We calculated the density and mean nearest-neighbour distance of 9 crystals that contain carbon. The calculations used PW91 and were run in SIESTA 5.4.2. The mean atomic mass comes from the formula, not from the calculations.

| crystal | structure | density (g/cm³) | mean nearest-neighbour distance (Å) | mean atomic mass (u) |
|---|---|---|---|---|
| BC2O | P222_1 | 2.91 | 1.4647 | 12.7 |
| CO2 | P6_222 | 2.93 | 1.4067 | 14.7 |
| TiC2O6 | C222 | 2.65 | 1.4366 | 18.7 |
| SiC | P6_3mc | 3.13 | 1.9040 | 20.0 |
| Li2YB2C | I4/mmm | 2.92 | 1.9490 | 22.7 |
| Ge5C7 | P3m1 | 5.22 | 1.8338 | 37.3 |
| ZrC | rock salt | 6.54 | 2.3579 | 51.6 |
| ZrTaC2 | Fd-3m | 10.17 | 2.2750 | 74.0 |
| Hf4Mo2CN5 | P-3m1 | 11.98 | 2.2124 | 82.3 |

In general, a higher mean atomic mass goes with a larger mean nearest-neighbour distance. Hf4Mo2CN5 and ZrC go against this. Hf4Mo2CN5 has a higher mean atomic mass (82.3 u against 51.6 u), yet its mean nearest-neighbour distance is smaller (2.2124 Å against 2.3579 Å). The largest mean nearest-neighbour distance belongs to ZrC, at 2.3579 Å. The smallest belongs to CO2, at 1.4067 Å. Measured volumes are usually slightly smaller than those from PW91. So the calculated densities are slightly too low.